## Log entry, crystals that contain oxygen: band gaps

This table holds the band gaps for 9 crystals that contain oxygen. None of it is measured: the numbers were computed with PBE, using GPAW. The crystal structures were relaxed beforehand with PBEsol, not with the method used for these values. We list the mean atomic mass for reference only, since it comes from the formula and not from the calculations.

```
crystal     structure  mean atomic mass (u)  band gap (eV)
MnO2         P4_2/mnm                  29.0            0.0
BaMoP2O8         C2/m                  35.3            0.0
Zr2HfNbO8        C222                  48.5            0.0
AlGaCu2O4        Pnnm                  36.0            1.5
KScHf2O6       P4/mmm                  53.7            1.8
V2PbO6           Pnma                  45.0            2.0
Ba3HfTi2O9       Cmm2                  55.3            2.3
Ba3ZrHf2O9     P4/mmm                  66.9            3.4
KLaHf2O6         Amm2                  63.1            3.6
```

Where the band gap is larger, the mean atomic mass is usually higher too. An exception to watch for is AlGaCu2O4. Its band gap of 1.5 eV is above the 0.0 eV of Zr2HfNbO8, and still its mean atomic mass (36.0 u) is lower than that of Zr2HfNbO8 (48.5 u). For the 5 entries that contain hafnium, the mean band gap comes to 2.2 eV. For all other entries it is 0.9 eV.